Mean nearest-neighbour distance and estimated Vickers hardness for a set of crystals that contain gallium

We calculated the mean nearest-neighbour distance and estimated Vickers hardness of 15 crystals that contain gallium. The method was PBEsol, and the program was the unnamed code.

```
crystal	structure	mean nearest-neighbour distance (Å)	estimated Vickers hardness (GPa)
GaIn3P4	Amm2	2.453	5.38
Ga6AsPN4	P3m1	2.033	9.95
Al2Ga3InSb6	Cm	2.663	4.18
GaIn3N4	Pm	2.049	9.33
Ga7Sb3As4	R3m	2.499	5.23
AlGa2As2N	P3m1	2.182	5.84
AlGaIn4P6	P3m1	2.459	5.34
Ga2In5N7	R3m	2.069	8.95
Al2Ga3InAs6	C222	2.469	5.78
Ga3InAs2N2	P3m1	2.162	5.62
Ga4SbAs2P	P3m1	2.444	5.74
Ga6Sb3As2P	P3m1	2.497	5.47
Ga7BN8	Pm	1.826	18.12
Al3Ga3SbAs5	P3m1	2.466	5.65
GaIn2P3	Imm2	2.420	5.68
```

The table shows a trend. When the estimated Vickers hardness is higher, the mean nearest-neighbour distance is mostly smaller. Compare Al2Ga3InAs6 and Ga3InAs2N2: estimated Vickers hardness 5.78 GPa and 5.62 GPa, mean nearest-neighbour distance 2.469 Å and 2.162 Å. Here the crystal with the higher estimated Vickers hardness has the larger mean nearest-neighbour distance, against the trend. The mean estimated Vickers hardness is 9.63 GPa for the 6 crystals that contain nitrogen, and 5.38 GPa for the rest. Not every crystal here may be possible to make. Calculations of this kind cannot tell, and some are known only on paper.